We calculated the volume per atom and formation energy for 16 crystals that contain gold, using PBEsol in SIESTA 5.4.2, and collected the results in the table that follows.

| crystal | structure | volume per atom (Å³) | formation energy (eV/atom) |
|---|---|---|---|
| Mn3Au3O8 | R32 | 12.298 | -0.7834 |
| AlAuO2 | R3m | 12.536 | -1.3511 |
| NbAg2AuO4 | P-6m2 | 14.219 | -0.9160 |
| Cu3Au2Sn | C2 | 15.113 | -0.0136 |
| AuPt3 | Cu3Au type | 15.490 | 0.0682 |
| MgAuP | P4/nmm | 17.893 | -0.2613 |
| In2Ag3Au3 | Pmm2 | 18.340 | -0.0212 |
| LuYAu6 | R-3m | 19.055 | -0.6812 |
| Au2Sn | I4/mmm | 19.422 | -0.1032 |
| LaTaCoAu | Amm2 | 20.019 | 0.0824 |
| YAu2 | I4/mmm | 20.122 | -0.8918 |
| Au4TeSe5 | I4/m | 21.388 | 0.0926 |
| RbAu5 | P6/mmm | 21.432 | -0.1157 |
| RbAuO2 | Cmcm | 21.490 | -0.8342 |
| GaAuTe2 | R-3m | 23.991 | -0.0778 |
| GaAuHg2Te4 | I-4 | 31.819 | -0.1199 |

In this table the volume per atom and the formation energy don't show any clear relation to each other. The volume per atom of LuYAu6 is 19.055 Å³ and that of Au2Sn is 19.422 Å³, about the same. Their formation energies, though, come out quite different: -0.6812 eV/atom and -0.1032 eV/atom.